Mean nearest-neighbour distance, density and formation energy for a set of crystals that contain antimony

Listed below are 15 crystals that contain antimony with their mean nearest-neighbour distance, density and formation energy. The values were calculated in Quantum ESPRESSO 7.5 at the PBEsol level. Unlike the other columns, the mean atomic mass followed directly from the chemical formula. Calculations of this kind did not show whether all of these crystals can be made, and some of them exist only on paper.

```
crystal       structure  mean nearest-neighbour distance (Å)  mean atomic mass (u)  density (g/cm³)  formation energy (eV/atom)
CaYSbS           P4/mmm                                2.951                 70.70             4.51                       −1.60
Sr3SbN            Pm-3m                                2.778                 79.73             4.90                       −1.01
AlGa2SbAs2         Imm2                                2.499                 73.01             4.91                       −0.24
Ga7Sb3P4            R3m                                2.423                 69.80             4.93                       −0.21
Ga2In2SbAsP2       P3m1                                2.493                 78.46             5.13                       −0.15
GaInSbP              Cm                                2.480                 84.32             5.25                       −0.16
AlIn5SbAs5           Pm                                2.591                 91.45             5.37                       −0.20
TaSbO4F2          I-42m                                1.936                 50.59             5.65                       −2.18
B2SbAs            P-4m2                                2.140                 54.58             5.78                        0.23
AlIn2SbN2          Imm2                                2.162                 67.73             5.98                       −0.05
GaBSbN             P3m1                                1.856                 54.08             6.00                        0.05
Sn3Sb2Te6          C2/m                                3.042                124.11             6.51                       −0.16
PbSb2Te4          I-4m2                                3.033                137.30             6.81                       −0.06
La2CoCuSb4        P-4m2                                2.871                110.92             7.76                       −0.67
Pt7Sb             Fm-3m                                2.806                185.92            19.75                       −0.10
```

Of the crystals in the table, Sn3Sb2Te6 had the largest mean nearest-neighbour distance, at 3.042 Å, and GaBSbN the smallest, at 1.856 Å. Crystals with a higher mean atomic mass mostly had a larger mean nearest-neighbour distance as well. One counterexample was GaInSbP, whose mean atomic mass of 84.32 u was higher than that of CaYSbS, at 70.70 u. Its mean nearest-neighbour distance, 2.480 Å, was nevertheless smaller than the 2.951 Å found for CaYSbS.